In the following table, 15 crystals of four elements are compared by their band gap and effective electron mass, as calculated with LDA in GPAW. Structural relaxation preceded the calculations and was carried out with PBE+D3(BJ). Values of the mean atomic mass come from the chemical formula alone and are not outputs of the calculations.

```
crystal             band gap (eV)  mean atomic mass (u)  electron mass (mₑ)
LiGaNCl (R3m)                2.26                  31.5                0.24
Li3Al2GaS6 (C2)              1.76                  28.1                0.24
Sb8Te4SeS7 (Pm)              0.42                  89.4                0.24
Sb8Te3Se2S7 (Pm)             0.51                  87.0                0.28
Bi2SeSCl2 (Pmc2_1)           1.54                 100.0                0.39
Bi4SeS3Cl4 (Pm)              1.55                  96.1                0.44
HfSn3Se6S2 (P3m1)            0.44                  89.4                0.49
ZrSn4Se2S8 (P3m1)            0.48                  65.4                0.52
PtSnSeS3 (Pm)                0.37                  81.5                0.67
AlGaB2N4 (P-6m2)             2.15                  21.8                0.74
LiAlNCl (R3m)                4.14                  20.8                0.79
YPbPI2 (P-6m2)               0.65                 116.2                1.01
ZrTiN2Cl2 (P2/m)             0.92                  39.7                1.31
LuScCl2O2 (P4mm)             3.83                  53.8                1.79
YTaBr2Cl6 (P1)               1.52                  64.2                2.01
```

Within this set, the mean atomic mass does not follow the effective electron mass in any recognizable way. Taken as a group, the 8 crystals that contain sulfur average 0.41 mₑ in effective electron mass. The others average 1.13 mₑ.